### Calculated electron affinity, ionisation energy and band gap for a set of sheets that contain sulfur

The following table reports calculated values of the electron affinity, ionisation energy and band gap for 6 sheets that contain sulfur, obtained at the optB88-vdW level in Quantum ESPRESSO 7.5. Before these calculations, all structures were relaxed using PBE+D3(BJ).

| crystal | form | electron affinity (eV) | ionisation energy (eV) | band gap (eV) |
|---|---|---|---|---|
| SnS2 | single layer | 5.5 | 6.955 | 1.49 |
| HfS2 | 2 layers | 5.4 | 6.564 | 1.18 |
| Sb2S3 | 2 layers | 5.3 | 5.851 | 0.53 |
| MoS2 | single layer | 4.4 | 6.189 | 1.78 |
| WS2 | turned 180°, S over W | 4.2 | 5.533 | 1.34 |
| WMoSe2S2 | single layer | 4.0 | 5.723 | 1.72 |

In most of these crystals a higher ionisation energy is matched by a larger electron affinity, although this holds as a tendency rather than a rule. A counterexample is provided by MoS2, whose ionisation energy is higher than that of Sb2S3 (6.189 eV against 5.851 eV) while its electron affinity is smaller (4.4 eV against 5.3 eV).